# Computed Debye temperature and mean nearest-neighbour distance of selected crystals of space group Pmm2 that contain phosphorus

Below are the Debye temperature and mean nearest-neighbour distance of 7 crystals of space group Pmm2 that contain phosphorus. They were calculated, not measured. The method was PBE, and the program was VASP 6.6.1.

\begin{tabular}{lrr}
\hline
crystal & elastic Debye temperature (K) & mean nearest-neighbour distance (Å) \\
\hline
AlGaPN & 551.24 & 2.08 \\
Al4SbAsP2 & 404.33 & 2.45 \\
Al3InSbAs2P & 327.50 & 2.48 \\
AlGaSbP & 335.80 & 2.49 \\
AlGaIn2As3P & 297.77 & 2.50 \\
Al2In2SbAs2P & 288.15 & 2.53 \\
Ba2Li2AsP & 265.10 & 2.85 \\
\hline
\end{tabular}

The mean nearest-neighbour distance and the Debye temperature tend to move in opposite directions. This holds for most entries. An exception appears with AlGaSbP and Al3InSbAs2P. With 2.49 Å, AlGaSbP has the larger mean nearest-neighbour distance, while Al3InSbAs2P has 2.48 Å. The Debye temperature of AlGaSbP, 335.80 K, is higher than the 327.50 K of Al3InSbAs2P. The Debye temperature ranges from 265.10 K for Ba2Li2AsP to 551.24 K for AlGaPN. The 3 crystals that contain indium have a mean Debye temperature of 304.47 K. The others have a mean of 389.12 K.